## Calculated formation energy and minimum optical phonon frequency of crystals of space group Pmmm

The following table presents calculated values of the formation energy and minimum optical phonon frequency for 11 crystals of space group Pmmm. The calculations were performed in MACE with MACE-MPA-0.

\begin{tabular}{lrr}
\hline
crystal & formation energy (eV/atom) & min. optical phonon at Γ (cm⁻¹) \\
\hline
MnFeNiPd & -0.0422 & 147 \\
MnFePd2 & -0.1204 & 108 \\
Fe3Co3Pt2 & -0.1040 & 92 \\
ZnAlCuP2 & 0.1021 & 73 \\
HfGeO4 & -2.6522 & 61 \\
Na3Ag3P2 & -0.0211 & -68 \\
Si2GeSnSe8 & -0.0401 & -74 \\
AlNiCu & 0.0804 & -86 \\
Ag3Pt3Si2 & -0.0699 & -97 \\
YAl2GaN4 & -0.8413 & -255 \\
Zr3GeO8 & -2.8748 & -279 \\
\hline
\end{tabular}

Among these crystals, the formation energy is highest for ZnAlCuP2 (0.1021 eV/atom) and lowest for Zr3GeO8 (-2.8748 eV/atom). For the crystals considered here, the formation energy and the minimum optical phonon frequency vary largely independently of each other. Averaged over the 3 crystals that contain germanium, the formation energy is -1.8557 eV/atom. For the others, the mean is -0.1270 eV/atom.

Where a frequency in this table is listed as negative, it represents an imaginary mode. Such a mode implies that the structure cannot be stable in its present form.